For 6 fluorine interstitials, the maximum atomic spin moment and gap between filled and empty levels listed here come from calculations with LDA, carried out in CP2K. Before these calculations, the crystal structures had been relaxed with a different method, PBE.

```
crystal  crystal structure                                                                    defect  max. spin moment of an atom (μB)  gap between filled and empty levels (eV)
BiFeO3                 R3c                                          F interstitial, cell of 31 atoms                               3.9                                      0.41
CrAgSe2                R3m  F interstitial, +1% biaxial strain in the (0001) plane, cell of 29 atoms                               3.4                                      0.00
GeO2              P4_2/mnm                                          F interstitial, cell of 25 atoms                               0.7                                      1.00
TiSn3O8               C222                                          F interstitial, cell of 37 atoms                               0.7                                      0.60
RbBiF6                 R-3  F interstitial, +2% biaxial strain in the (0001) plane, cell of 25 atoms                               0.5                                      1.01
ZrZnF6               Fm-3m                                          F interstitial, cell of 33 atoms                               0.5                                      0.61
```

- There is a general trend linking the two properties. Crystals whose gap between filled and empty levels is larger mostly have a maximum atomic spin moment that is smaller.
- Not every crystal follows suit. Although the F interstitial in BiFeO3 exceeds the F interstitial in CrAgSe2 in gap between filled and empty levels, with 0.41 eV against 0.00 eV, its maximum atomic spin moment of 3.9 μB is larger than that of the F interstitial in CrAgSe2, which is 3.4 μB.
- The F interstitial in CrAgSe2 has the smallest gap between filled and empty levels in the table (0.00 eV), and the F interstitial in RbBiF6 the largest (1.01 eV).